### A survey of crystals that contain molybdenum by calculated bulk modulus and elastic constant C13

The table below collects the calculated bulk modulus and elastic constant C13 of 9 crystals that contain molybdenum, obtained with MACE-MPA-0 in MACE 0.3.16. Mean atomic masses are taken from the formula rather than from the calculations.

```
crystal    structure  bulk modulus (GPa)  mean atomic mass (u)  C13 (GPa)
Al2Mo         P6/mmm                 160                 49.97       73.0
Nb3Mo3C4        P4mm                 324                 61.46      221.0
CrWMoN3         P3m1                 381                 62.30      227.5
TaMo3N4        P-3m1                 421                 65.60      269.1
Ba2MoPbO6     P4/mmm                  96                 67.38       50.0
Co3MoGe4          R3                 154                 70.41      104.4
Ti2RuMo       P4/mmm                 170                 73.19       96.2
CoRuMo2       P4/mmm                 253                 87.98      204.9
FePt2Mo       P4/mmm                 252                135.49      173.3
```

Between Ba2MoPbO6 and TaMo3N4 lies the full spread in elastic constant C13, from 50.0 GPa to 269.1 GPa. In general, a higher elastic constant C13 goes together with a higher bulk modulus, though not in every case. One exception is Co3MoGe4: its elastic constant C13 is higher than that of Al2Mo (104.4 GPa against 73.0 GPa), yet its bulk modulus, 154 GPa, is lower than that of Al2Mo, 160 GPa.